**The band gap, density and lattice parameter a of crystals of space group P-4m2 that contain phosphorus**

This table contains 11 crystals of space group P-4m2 that contain phosphorus together with their band gap, density and lattice parameter a. None of the values were taken from elsewhere, since I calculated all of them with PBEsol in ABINIT.

| crystal | band gap (eV) | density (g/cm³) | a (Å) |
|---|---|---|---|
| AlPN2 | 0.00 | 3.321 | 3.339 |
| AlBP2 | 0.51 | 2.639 | 3.469 |
| Ga2PN | 0.00 | 4.974 | 3.525 |
| AlGa3P4 | 1.46 | 3.690 | 3.858 |
| Al2Ga3InP6 | 1.29 | 3.698 | 3.906 |
| Ga3InP4 | 1.27 | 4.350 | 3.917 |
| AlGaIn2P4 | 1.24 | 4.112 | 4.000 |
| Al3InAs2P2 | 1.21 | 3.715 | 4.010 |
| GaIn3P4 | 0.69 | 4.650 | 4.074 |
| AlIn3P4 | 1.06 | 4.274 | 4.084 |
| In4Sb3P | 0.00 | 5.525 | 4.499 |

When I compared the lattice parameter a with the density, a larger lattice parameter a was most of the time linked to a higher density. I noticed at least one case that does not fit. With 4.010 Å, the lattice parameter a of Al3InAs2P2 is larger than the 3.525 Å of Ga2PN, but the density of Al3InAs2P2 is lower, at 3.715 g/cm³ against 4.974 g/cm³. The lattice parameter a ranges from 3.339 Å for AlPN2 to 4.499 Å for In4Sb3P.